The table lists the lattice parameter a and density of 10 crystals of the Cu3Au type, which we calculate with PBE in VASP 6.6.1. The mean atomic mass does not come from the calculations but follows from the formula.

| crystal | a (Å) | mean atomic mass (u) | density (g/cm³) |
|---|---|---|---|
| BiSb3 | 4.852 | 143.56 | 8.3 |
| SrV3 | 4.211 | 60.11 | 5.3 |
| Si3Sb | 4.220 | 51.50 | 4.6 |
| PrSi3 | 4.274 | 56.29 | 4.8 |
| Cs3V | 6.421 | 112.42 | 2.8 |
| BiSe3 | 4.553 | 111.47 | 7.8 |
| Cr3Co | 3.563 | 53.73 | 7.9 |
| GaP3 | 3.993 | 40.66 | 4.2 |
| Ti3Se | 3.990 | 55.64 | 5.8 |
| ZrSi3 | 3.987 | 43.87 | 4.6 |

A higher mean atomic mass tends to go with a larger lattice parameter a in this set. An exception is Cr3Co, whose mean atomic mass of 53.73 u is higher than that of GaP3 (40.66 u), while its lattice parameter a, 3.563 Å, is smaller than that of GaP3, 3.993 Å. PBE typically overestimates volumes a little, so the densities it yields are slightly low.